### Computed Poisson's ratio, Young's modulus and elastic constant C11 in crystals that contain tantalum

The table below lists the Poisson's ratio, Young's modulus and elastic constant C11 of 10 crystals that contain tantalum. I calculated all values with LDA in VASP 6.6.1.

| crystal | Poisson's ratio | Young's modulus (GPa) | C11 (GPa) |
|---|---|---|---|
| ScTaO4 (I-4m2) | 0.3632 | 153.98 | 427.92 |
| TaC (zinc blende) | 0.3486 | 226.93 | 349.47 |
| TaAlO4 (I-4m2) | 0.3360 | 198.03 | 418.20 |
| TaAgO3 (cubic perovskite) | 0.3272 | 246.71 | 491.79 |
| K2TaNbSe6 (P4/mmm) | 0.3155 | 83.98 | 148.94 |
| TiTaCo6 (P4/mmm) | 0.2831 | 359.23 | 397.71 |
| NaTaO3 (cubic perovskite) | 0.2704 | 302.51 | 506.03 |
| TaP (I4_1md) | 0.2695 | 313.71 | 381.66 |
| LiTaO2 (P6_3/mmc) | 0.2280 | 299.61 | 503.57 |
| Hf3TaC4 (Pm-3m) | 0.2057 | 515.14 | 624.64 |

The Poisson's ratio ranges from 0.2057 for Hf3TaC4 up to 0.3632 for ScTaO4. I see a tendency for Young's modulus and Poisson's ratio to move in opposite directions, with some exceptions. Not every pair fits. The Poisson's ratio of TaC is higher than that of K2TaNbSe6 (0.3486 against 0.3155), although the Young's modulus of TaC is higher (226.93 GPa against 83.98 GPa). Another pair that breaks the pattern is TiTaCo6 and LiTaO2. Of the two, TiTaCo6 has the higher Young's modulus (359.23 GPa against 299.61 GPa), but its Poisson's ratio of 0.2831 is higher than the 0.2280 found for LiTaO2.